# Overview of crystals that contain gold with calculated volume per atom and density

Below are 9 crystals that contain gold, each with its volume per atom and density as calculated with PBE in VASP.

| crystal | volume per atom (Å³) | density (g/cm³) |
|---|---|---|
| AuGe7 (Fm-3m) | 19.38 | 7.55 |
| SrAuN2 (P4/mmm) | 14.42 | 9.00 |
| Li2Au3Si2 (P-4m2) | 16.41 | 9.55 |
| MgAu (CsCl type) | 17.99 | 10.21 |
| CuAu (R-3m) | 15.29 | 14.15 |
| BeAu3 (Cu3Au type) | 16.00 | 15.57 |
| Au2W (antifluorite) | 20.31 | 15.75 |
| NaAu7 (Fm-3m) | 18.12 | 16.06 |
| AuRe2 (I4/mmm) | 15.98 | 19.72 |

In this table, the volume per atom and the density show no clear relation. Mean atomic mass in u, divided by volume per atom in Å³ and multiplied by 1.6605, gives the density in g/cm³. The highest density belongs to AuRe2 (19.72 g/cm³), the lowest to AuGe7 (7.55 g/cm³). MgAu and NaAu7 have nearly the same volume per atom (17.99 Å³ and 18.12 Å³) but clearly different values of the density (10.21 g/cm³ and 16.06 g/cm³).